For 15 films that contain tungsten, the work function and density of states near the Fermi level were computed with r2SCAN. The program used was the unnamed code. The table summarises the results. The crystal structures used here had previously been relaxed with PBEsol.

| crystal | crystal structure | film | work function (eV) | DOS within 0.2 eV of the Fermi level (states/eV per atom) |
|---|---|---|---|---|
| Ta3W5Mo2(100) | – | 8 Å, Mo at the surface | 4.0 | 1.191 |
| WGeSn(100) | C2/m | 4.3 Å | 4.5 | 1.125 |
| WMo2(001) | Cmcm | 8.9 Å | 4.7 | 0.822 |
| NiW(110) | – | 9 Å, W at the surface | 4.4 | 0.814 |
| VCo2WSi2(010) | Pmc2_1 | 20.4 Å | 4.5 | 0.783 |
| ZrWC2(11-20) | P-6m2 | 4.6 Å | 3.7 | 0.775 |
| TaWMoP3(11-20) | P3m1 | 9.7 Å | 4.4 | 0.611 |
| WMo3C4(100) | Imm2 | 5.8 Å | 4.4 | 0.512 |
| HfWN2(11-20) | P-6m2 | 8.8 Å | 4.3 | 0.460 |
| TiWO4(100) | I-4m2 | 3.9 Å | 3.9 | 0.441 |
| RuWO4(010) | Cmmm | 6.8 Å | 5.5 | 0.429 |
| WMo4C5(010) | Amm2 | 7.2 Å | 4.3 | 0.407 |
| Ta2WMoN4(010) | Cm | 7.6 Å | 3.8 | 0.385 |
| Nb2VWO8(010) | Cmm2 | 6.8 Å | 5.0 | 0.311 |
| TaWN2(010) | Cm | 7.6 Å | 3.9 | 0.287 |

Of the crystals in the table, Ta3W5Mo2(100) has the highest density of states near the Fermi level, 1.191 states/eV per atom, and TaWN2(010) has the lowest, 0.287 states/eV per atom. Knowing the work function of a crystal in this table does not allow a reliable guess at its density of states near the Fermi level. Of the crystals in the table, 3 contain nitrogen. Their mean density of states near the Fermi level is 0.377 states/eV per atom, whereas the remaining crystals have a mean of 0.685 states/eV per atom.